For 6 crystals of space group Fmm2 that contain tungsten, the mean nearest-neighbour distance and lattice parameter b were calculated with EAM using LAMMPS, and the results are collected in the following table. The mean atomic mass in the table is not a result of the calculations but follows from the formula.

<table>
<tr><th>crystal</th><th>mean nearest-neighbour distance (Å)</th><th>b (Å)</th><th>mean atomic mass (u)</th></tr>
<tr><td>W4Mo3</td><td>2.7365</td><td>4.4712</td><td>146.2</td></tr>
<tr><td>TaW2Mo2</td><td>2.7373</td><td>4.5010</td><td>148.1</td></tr>
<tr><td>TaW3Mo</td><td>2.7408</td><td>4.5026</td><td>165.7</td></tr>
<tr><td>Ag3W4</td><td>2.7458</td><td>4.5568</td><td>151.3</td></tr>
<tr><td>TaWMo</td><td>2.7473</td><td>4.5228</td><td>153.6</td></tr>
<tr><td>Ta2W2Mo</td><td>2.7501</td><td>4.5418</td><td>165.1</td></tr>
</table>

With 4.5568 Å, Ag3W4 shows the largest lattice parameter b of the set, whereas W4Mo3, at 4.4712 Å, shows the smallest lattice parameter b. On the whole, a larger mean nearest-neighbour distance goes with a larger lattice parameter b in this table. Compared with Ag3W4, TaWMo has the larger mean nearest-neighbour distance (2.7473 Å against 2.7458 Å). Even so, its lattice parameter b is smaller: 4.5228 Å against 4.5568 Å.